For 16 crystals that contain hafnium, densities of states near the Fermi level were computed using PBE in FLEUR, and the results are collected below. Relaxation of the structures was done separately, with PBEsol, before the runs listed here. No calculation lies behind the mean atomic mass. It is fixed by the composition in the formula.

```
crystal     structure  DOS within 0.2 eV of the Fermi level (states/eV per atom)  mean atomic mass (u)
HfVFe2        Heusler                                                      0.916                  85.3
Zr3Hf2Pb        P-6m2                                                      0.755                 139.6
HfTaV2Si4        Pmmm                                                      0.586                  71.7
HfPd4Ge         P-6m2                                                      0.584                 112.8
HfTi3Si4         Pmmm                                                      0.536                  54.3
HfPtSiP        P4/nmm                                                      0.424                 108.2
Hf2TiNbN4       I-4m2                                                      0.412                  69.2
HfTiNb2N4        P2/m                                                      0.395                  58.5
Zr2HfNbN4        Cmmm                                                      0.368                  63.7
ZrHf3N4         Pm-3m                                                      0.318                  85.3
HfTiGe2        P4/mmm                                                      0.287                  92.9
Hf4VC5           R-3m                                                      0.283                  82.5
ZrHfTi2Si4         Pm                                                      0.281                  59.7
HfTaC2         P4/mmm                                                      0.267                  95.9
Hf2TiC2N        P-3m1                                                      0.180                  73.8
ZrHf2C2N        P-3m1                                                      0.165                  81.0
```

- At 0.916 states/eV per atom, the density of states near the Fermi level of HfVFe2 is the highest in the set, while ZrHf2C2N sits at the bottom with 0.165 states/eV per atom.
- The mean atomic mass and the density of states near the Fermi level do not follow each other in any clear way here.
- Splitting the table, the 4 crystals that contain carbon give a mean density of states near the Fermi level of 0.224 states/eV per atom, and the remaining ones 0.488 states/eV per atom.